### Crystals of space group I-4 and their calculated minimum direct gaps

Calculations with LDA in FLEUR MaX-R8.1 supply the minimum direct gaps of the 7 crystals of space group I-4 shown below. Before these calculations, the structures were relaxed with a different method, r2SCAN. Unlike the other columns, the mean atomic mass requires no calculation, being fixed by the formula.

```
crystal     mean atomic mass (u)  minimum direct gap (eV)
In2HgTe4                     134                    0.424
InCu2BSe4                     71                    0.462
GaCu2BSe4                     65                    0.772
AlCu2BSe4                     60                    1.243
BeAg2SnS4                     59                    0.829
BaCaZrHfO6                    54                    3.801
BPO4                          18                    7.550
```

The largest minimum direct gap in the table belongs to BPO4 (7.550 eV). The smallest is that of In2HgTe4 (0.424 eV). A tendency is apparent: the minimum direct gap is mostly smaller in those crystals where the mean atomic mass is higher. The tendency does not hold for AlCu2BSe4 and BeAg2SnS4. With a mean atomic mass of 60 u, AlCu2BSe4 lies above BeAg2SnS4 at 59 u, yet the minimum direct gap of AlCu2BSe4 is larger, with 1.243 eV against 0.829 eV. The minimum direct gap decreases at every step of the series AlCu2BSe4 1.243 eV, GaCu2BSe4 0.772 eV, InCu2BSe4 0.462 eV, in which a single element is replaced by the next one down its group.